This table gives calculated values of the lattice parameter a, maximum zone-centre phonon frequency without LO shift and band gap for 17 crystals of space group P-43m that contain sulfur. The calculations used PBEsol and were carried out in the unnamed code.

| crystal | a (Å) | max. phonon at Γ, no LO shift (cm⁻¹) | band gap (eV) |
|---|---|---|---|
| Cu4SO | 4.53 | 603 | 1.10 |
| Be4S3O | 4.59 | 703 | 2.32 |
| Li4SO | 4.67 | 713 | 2.64 |
| Be4SeS3 | 4.91 | 658 | 2.44 |
| Au4SO | 4.94 | 541 | 1.09 |
| Ag4SO | 5.00 | 514 | 0.80 |
| Cu3AsS4 | 5.15 | 331 | 0.00 |
| Zn3BeS4 | 5.23 | 506 | 2.77 |
| VCu3S4 | 5.32 | 451 | 1.05 |
| NbCu3S4 | 5.42 | 433 | 1.64 |
| Zn4SeS3 | 5.43 | 310 | 1.79 |
| MgZn3S4 | 5.43 | 362 | 2.29 |
| TaCu3S4 | 5.43 | 415 | 1.88 |
| Zn3CdS4 | 5.47 | 319 | 1.72 |
| Mg3ZnS4 | 5.58 | 340 | 2.86 |
| ZnCd3S4 | 5.70 | 298 | 1.21 |
| Cd4SeS3 | 5.89 | 276 | 0.85 |

A larger lattice parameter a is, for the most part, accompanied by a lower maximum zone-centre phonon frequency without LO shift. NbCu3S4 and Cu3AsS4 do not follow the tendency. The lattice parameter a is 5.42 Å for NbCu3S4 and 5.15 Å for Cu3AsS4, so larger for NbCu3S4, while the maximum zone-centre phonon frequency without LO shift of NbCu3S4 (433 cm⁻¹) is higher than that of Cu3AsS4 (331 cm⁻¹). The series VCu3S4 5.32 Å, NbCu3S4 5.42 Å, TaCu3S4 5.43 Å, in which one element is exchanged for heavier members of its group, shows a lattice parameter a that increases at each step.